### Lattice parameter c, basal-plane product of resistivity and mean free path and elastic constant C44 for a set of crystals of the CdI2 type

The table lists lattice parameter c, basal-plane product of resistivity and mean free path and elastic constant C44 for 13 crystals of the CdI2 type. All values were calculated with PBEsol in VASP.

```
crystal	c (Å)	basal-plane product of resistivity and mean free path (×10⁻¹⁶ Ω m²)	C44 (GPa)
NbRe2	2.732	5.414	140.27
Ta2Nb	2.838	5.488	64.03
Co2Cu	6.108	6.432	74.48
NbMo2	2.761	6.952	124.70
Cu2Ir	6.276	7.511	74.41
Nb2B	4.981	8.437	17.29
Nb2Si	5.353	10.132	77.24
Ag2O	4.967	10.210	40.58
Nb2Ge	5.566	10.982	72.86
NbTe2	6.679	12.691	25.52
Ag2F	5.735	16.951	14.88
Ag2H	4.887	17.715	12.18
CaSi2	4.832	26.211	42.58
```

The highest elastic constant C44 belongs to NbRe2. The lowest belongs to Ag2H. Crystals with a higher elastic constant C44 mostly have a smaller basal-plane product of resistivity and mean free path. The tendency does not hold for Nb2Si and Ta2Nb. Nb2Si has a higher elastic constant C44 (77.24 GPa vs. 64.03 GPa). Its basal-plane product of resistivity and mean free path is nonetheless larger (10.132 ×10⁻¹⁶ Ω m² vs. 5.488 ×10⁻¹⁶ Ω m²). Nb2Ge likewise runs against the tendency when compared with Nb2B. The elastic constant C44 of Nb2Ge is 72.86 GPa, which is higher than the 17.29 GPa of Nb2B. Its basal-plane product of resistivity and mean free path, however, is 10.982 ×10⁻¹⁶ Ω m² and thus larger than 8.437 ×10⁻¹⁶ Ω m². For the 3 crystals that contain silver, the mean elastic constant C44 is 22.55 GPa. For the rest it is 71.34 GPa.